Table of heat capacity at 300 K and mean nearest-neighbour distance for crystals of space group P-43m

I calculated the heat capacity at 300 K and mean nearest-neighbour distance of 11 crystals of space group P-43m with r2SCAN, using VASP, and collected the results in the table below. The mean atomic mass follows from the chemical formula alone, so it is not a computed result.

```
crystal    isobaric heat capacity at 300 K (J/(K·mol of atoms))  mean nearest-neighbour distance (Å)  mean atomic mass (u)
Mg4TeSe3                                                  23.14                                2.611                  57.7
Si3GeC4                                                   14.09                                1.902                  25.6
Mg4Te3Se                                                  23.41                                2.679                  69.9
Cu3PSe4                                                   24.05                                2.349                  67.2
Ni4Si5Ge3                                                 22.94                                2.365                  49.4
SiGe3C4                                                   15.60                                1.931                  36.8
GaB3N4                                                    11.64                                1.651                  19.8
Ga3BN4                                                    15.92                                1.752                  34.5
MgHg3Te4                                                  24.35                                2.818                 142.1
Mg3HgTe4                                                  23.78                                2.802                  98.0
Cu3AsSe4                                                  24.38                                2.395                  72.7
```

Crystals with a higher heat capacity at 300 K mostly have a higher mean atomic mass as well. Compare Cu3PSe4 with Mg4Te3Se. With 24.05 J/(K·mol of atoms) against 23.41 J/(K·mol of atoms), Cu3PSe4 has a higher heat capacity at 300 K, yet its mean atomic mass of 67.2 u is lower than the 69.9 u of Mg4Te3Se.